Calculated with MS2 in VASP 6.6.1, the densities of states near the Fermi level of 6 crystals that contain fluorine are collected in the table below. Relaxation of the crystal structures had been done beforehand with r2SCAN. From the formula alone follows the mean atomic mass, which is therefore not a calculated quantity.

| crystal | structure | DOS within 0.2 eV of the Fermi level (states/eV per atom) | mean atomic mass (u) |
|---|---|---|---|
| K2AgF4 | I4/mmm | 0.346 | 37 |
| K2TeBrF6 | Fm-3m | 0.382 | 40 |
| Rb2TeBrF6 | Fm-3m | 0.388 | 49 |
| CaFeAsF | P4/nmm | 0.398 | 47 |
| Cs2TeBrF6 | Fm-3m | 0.405 | 59 |
| PtF2 | rutile | 0.744 | 78 |

Taken over the whole table, a higher density of states near the Fermi level is mostly found together with a higher mean atomic mass. An exception is Rb2TeBrF6 against CaFeAsF: Rb2TeBrF6 has the higher mean atomic mass of the two (49 u against 47 u), yet its density of states near the Fermi level of 0.388 states/eV per atom is lower than that of CaFeAsF (0.398 states/eV per atom).

Of all entries, PtF2 shows the highest density of states near the Fermi level and K2AgF4 the lowest, with 0.744 states/eV per atom and 0.346 states/eV per atom respectively. For K2TeBrF6 0.382 states/eV per atom, Rb2TeBrF6 0.388 states/eV per atom, Cs2TeBrF6 0.405 states/eV per atom, which differ only in one element taken further down its group, the density of states near the Fermi level goes up at each step.